### The distance to the site's neighbours and substitution energy of carbon-doped crystals

Calculated values of the distance to the site's neighbours and substitution energy are given below for 10 carbon-doped crystals. They were obtained with r2SCAN, using the unnamed plane-wave code.

| crystal | crystal structure | defect | mean distance to neighbours (Å) | substitution energy (eV) |
|---|---|---|---|---|
| Si2GeN4 | Imma | C-doped, cell of 28 atoms | 1.9430 | 3.83 |
| Al3GaIn2N6 | P3m1 | C-doped, cell of 36 atoms | 2.0145 | 4.47 |
| Ta2F | Fmmm | C-doped, cell of 36 atoms | 2.0611 | 5.29 |
| HfTi4N5 | R-3m | C-doped, cell of 40 atoms | 2.1109 | 1.50 |
| W2MoN3 | R32 | C-doped, cell of 24 atoms | 2.1703 | -0.41 |
| Sc3Ga2InN6 | Cm | C-doped, cell of 24 atoms | 2.2393 | 3.98 |
| Zr2HfTi2N5 | Cm | C-doped, cell of 30 atoms | 2.2426 | 1.60 |
| Y2ScAlN4 | R-3m | C-doped, cell of 32 atoms | 2.3331 | 3.59 |
| YSc2In2N5 | Imm2 | C-doped, cell of 30 atoms | 2.3385 | 3.70 |
| YN | P6_3/mmc | C-doped, cell of 48 atoms | 2.4324 | 4.14 |

When the entries are compared, no systematic connection is found between the distance to the site's neighbours and the substitution energy. A nearly equal distance to the site's neighbours is found for C-doped Sc3Ga2InN6 (2.2393 Å) and C-doped Zr2HfTi2N5 (2.2426 Å), whereas the substitution energy is 3.98 eV for the former and 1.60 eV for the latter. When the 3 crystals that contain yttrium are taken separately, their distances to the site's neighbours average 2.3680 Å. The other crystals average 2.1117 Å. Of all entries, the distance to the site's neighbours of C-doped YN is the largest, with 2.4324 Å. The distance to the site's neighbours of C-doped Si2GeN4 is the smallest, with 1.9430 Å.

All defects are taken to be neutral. Their energies are given for atoms exchanged with the pure elements.